Density of states near the Fermi level, mean nearest-neighbour distance, surface energy and work function of films that contain titanium

For this part of the report, 11 films that contain titanium were calculated with PBEsol in GPAW, and their density of states near the Fermi level, mean nearest-neighbour distance, surface energy and work function are given in the table.

```
crystal         crystal structure    film  DOS within 0.2 eV of the Fermi level (states/eV per atom)  mean nearest-neighbour distance (Å)  surface energy (J/m²)  work function (eV)
TiSe(001)                    Pnma   9.3 Å                                                      1.396                                2.496                   1.28                4.05
TiRh(11-20)                  R-3m  10.2 Å                                                      1.073                                2.566                   2.01                3.91
Ti3MoN2(100)                 Imm2   4.1 Å                                                      0.794                                2.033                   2.02                3.48
HfTiSi2(100)               Pmn2_1   3.7 Å                                                      0.725                                2.515                   2.17                4.21
ZrTiSi2(010)               P2_1/m   7.4 Å                                                      0.585                                2.495                   2.07                3.76
Ti2Si3Ge(010)                P2/c   8.3 Å                                                      0.563                                2.526                   1.70                4.54
TiAu4(110)                   I4/m  13.7 Å                                                      0.540                                2.779                   1.45                5.12
Hf2TiC3(10-10)              P-3m1  11.1 Å                                                      0.449                                2.147                   4.17                3.63
TiMoC2(11-20)                R-3m   9.1 Å                                                      0.425                                2.088                   3.22                4.15
TiC(110)                rock salt   9.1 Å                                                      0.393                                2.078                   3.97                3.86
Hf4TiC5(100)                 C2/m  18.6 Å                                                      0.300                                2.198                   4.29                3.80
```

When the crystals were compared, those with a larger mean nearest-neighbour distance mostly also had a larger work function. This did not hold for ZrTiSi2(010) and TiMoC2(11-20). The mean nearest-neighbour distance of ZrTiSi2(010) was larger, 2.495 Å against 2.088 Å, yet its work function was smaller, 3.76 eV against 4.15 eV. At the top end, the work function of TiAu4(110) was 5.12 eV. At the bottom end was Ti3MoN2(100), with a work function of 3.48 eV.